# Crystals of space group R-3c that contain oxygen: band gaps

This table contains calculated values of band gaps for 6 crystals of space group R-3c that contain oxygen. The calculations used PBE and were carried out in Elk. Prior to these calculations, all structures were relaxed with PBEsol. Mean atomic mass is listed for reference. It is determined by the formula and not by the calculations.

| crystal | band gap (eV) | mean atomic mass (u) |
|---|---|---|
| Ti2O3 | 0.00 | 28.7 |
| YAlO3 | 5.12 | 32.8 |
| AlInO3 | 2.18 | 38.0 |
| LaAlO3 | 4.05 | 42.8 |
| Y2O3 | 4.56 | 45.2 |
| In2O3 | 1.25 | 55.5 |

The largest band gap in the table belongs to YAlO3 (5.12 eV), the smallest to Ti2O3 (0.00 eV). No clear relation between mean atomic mass and band gap is seen in this table. Of the crystals in the table, 3 contain aluminium. Their mean band gap is 3.78 eV, compared with 1.94 eV for the others.